Below are the band gap, surface energy and mean nearest-neighbour distance of 10 films that contain selenium. All values were calculated with PBEsol in the unnamed plane-wave code.

```
crystal            crystal structure    film  band gap (eV)  surface energy (J/m²)  mean nearest-neighbour distance (Å)
TaPbSe2(11-20)                 P-6m2   6.8 Å            0.0                   0.96                                2.629
PtTeSe(11-20)                   P3m1   5.9 Å            0.0                   0.86                                2.510
Ni3Se4(001)                     C2/m   5.3 Å            0.0                   0.84                                2.205
SnPb2Se3(11-20)                P-3m1   6.4 Å            0.0                   0.56                                2.890
YSe(001)                   rock salt   8.5 Å            0.0                   0.54                                2.758
Ag3PSe4(100)                  Pmn2_1   3.9 Å            1.2                   0.46                                2.343
Sc2GeTe3Se(010)                 Imm2  11.6 Å            0.3                   0.32                                2.699
GeSb2Te2Se2(0001)               R-3m  13.0 Å            0.4                   0.27                                2.873
CdHg4Te4Se(11-20)                R3m   6.8 Å            0.8                   0.21                                2.724
ZnHgSeS(11-20)                  P3m1   8.1 Å            1.3                   0.20                                2.391
```

- Among these crystals, the surface energy is highest for TaPbSe2(11-20) (0.96 J/m²) and lowest for ZnHgSeS(11-20) (0.20 J/m²).
- The surface energy and the band gap tend to move in opposite directions: a higher surface energy usually goes with a smaller band gap.
- Ag3PSe4(100) goes against this tendency: its surface energy is higher than that of GeSb2Te2Se2(0001) (0.46 J/m² against 0.27 J/m²), yet its band gap is larger (1.2 eV against 0.4 eV).